**Comparing minimum direct gaps across crystals of space group P4/mmm**

The minimum direct gaps shown below were not measured but calculated, with r2SCAN+rVV10 in VASP 6.6.1, for 8 crystals of space group P4/mmm. It is important to know that the atomic positions and cell shapes came from an earlier relaxation with r2SCAN. The mean atomic mass is listed only for comparison, since it can be found from the formula without any calculation.

```json
[
  {"crystal": "Sr2ScNbO6", "mean atomic mass (u)": 41, "minimum direct gap (eV)": 1.25},
  {"crystal": "Ca2ScNbO6", "mean atomic mass (u)": 31, "minimum direct gap (eV)": 1.70},
  {"crystal": "ScNbPb2O6", "mean atomic mass (u)": 65, "minimum direct gap (eV)": 1.76},
  {"crystal": "TiSnPb2O6", "mean atomic mass (u)": 68, "minimum direct gap (eV)": 2.18},
  {"crystal": "Sr2HfTiO6", "mean atomic mass (u)": 50, "minimum direct gap (eV)": 2.60},
  {"crystal": "Sr2TaInO6", "mean atomic mass (u)": 57, "minimum direct gap (eV)": 2.77},
  {"crystal": "ZrSnPb2O6", "mean atomic mass (u)": 72, "minimum direct gap (eV)": 2.88},
  {"crystal": "HfSnPb2O6", "mean atomic mass (u)": 81, "minimum direct gap (eV)": 2.96}
]
```

Of all the crystals listed, HfSnPb2O6 has the largest minimum direct gap (2.96 eV) and Sr2ScNbO6 the smallest (1.25 eV). There is a clear trend between the mean atomic mass and the minimum direct gap. On the whole, the crystals with a higher mean atomic mass also show a larger minimum direct gap. We should not expect the rule to hold for every pair. For ScNbPb2O6 and Sr2HfTiO6, the mean atomic mass values are 65 u and 50 u, so ScNbPb2O6 has the higher one, but the minimum direct gap values are 1.76 eV and 2.60 eV, and the minimum direct gap of ScNbPb2O6 is smaller. Likewise, TiSnPb2O6 and Sr2TaInO6 do not follow the pattern. With 68 u, TiSnPb2O6 has the higher mean atomic mass, compared with 57 u for Sr2TaInO6, and yet the minimum direct gap of TiSnPb2O6, which is 2.18 eV, is smaller than that of Sr2TaInO6, which is 2.77 eV. Averaged over the 3 crystals that contain niobium, the minimum direct gap is 1.57 eV. For all the other crystals, the average is 2.68 eV. The series TiSnPb2O6 2.18 eV, ZrSnPb2O6 2.88 eV, HfSnPb2O6 2.96 eV, in which a single element moves down its group, shows a minimum direct gap that increases step by step.